## Crystals of two elements, calculated electron–phonon coupling constant and formation energy

For 11 crystals of two elements, the table lists electron–phonon coupling constant and formation energy as calculated at the PBEsol level in the unnamed plane-wave code.

```
crystal	structure	electron–phonon coupling λ	formation energy (eV/atom)
TiW3	P4/mmm	0.3	-0.052
InSe	rock salt	1.2	-0.444
Ag3Pt	P6_3/mmc	0.1	0.029
Al2Mo	P4/mmm	0.3	-0.021
AlMo3	Pm-3n	0.3	-0.244
Ag5Sn	C2	0.3	-0.037
InPd3	I4/mmm	0.1	-0.462
AlNi	CsCl type	0.3	-0.673
Cu2Rh	Immm	0.2	0.105
W3Mo	Cmcm	0.3	-0.007
AlPd	P2_13	0.2	-0.938
```

For these crystals, electron–phonon coupling constant and formation energy appear unrelated. The formation energy ranges from -0.938 eV/atom for AlPd to 0.105 eV/atom for Cu2Rh.